Here we compare 12 point defects in crystals that contain germanium. For each, the table gives the density of states near the Fermi level and substitution energy. These were calculated with PBEsol, using GPAW 26.7.0.

| crystal | crystal structure | defect | DOS within 0.4 eV of the Fermi level (states/eV per atom) | substitution energy (eV) |
|---|---|---|---|---|
| Pt2SiGe | Pmn2_1 | Al-doped, cell of 32 atoms | 0.2 | −1.1 |
| Si4GeC3 | Amm2 | Ga-doped, cell of 32 atoms | 0.1 | −0.5 |
| GeSn2C | R3m | In-doped, cell of 28 atoms | 0.2 | −0.4 |
| PdIrGe | P4/nmm | Al-doped, cell of 24 atoms | 0.7 | −0.3 |
| Si4Ge5Sn | R3m | Al-doped, cell of 30 atoms | 0.1 | 0.2 |
| SiGe2Pb | P-4m2 | Sb-doped, cell of 32 atoms | 0.2 | 0.4 |
| Si3GeC2 | I-4m2 | P-doped, cell of 30 atoms | 0.2 | 0.4 |
| WGe2 | I4/mmm | Sn-doped, cell of 27 atoms | 0.3 | 0.9 |
| NiPdSiGe | Pmc2_1 | Cu-doped, cell of 32 atoms | 0.3 | 1.1 |
| Si3Ge2SnC2 | P3m1 | Sb-doped, cell of 32 atoms | 0.2 | 1.4 |
| Si2Ge3C | P3m1 | Bi-doped, cell of 24 atoms | 0.2 | 1.7 |
| Si6GeC5 | Pmm2 | In-doped, cell of 48 atoms | 0.1 | 2.3 |

The substitution energy is highest for In-doped Si6GeC5 (2.3 eV). It is lowest for Al-doped Pt2SiGe (−1.1 eV). There is no clear tendency linking the substitution energy to the density of states near the Fermi level here. We treat only neutral defects. The energies assume atoms come from or go to the pure elements.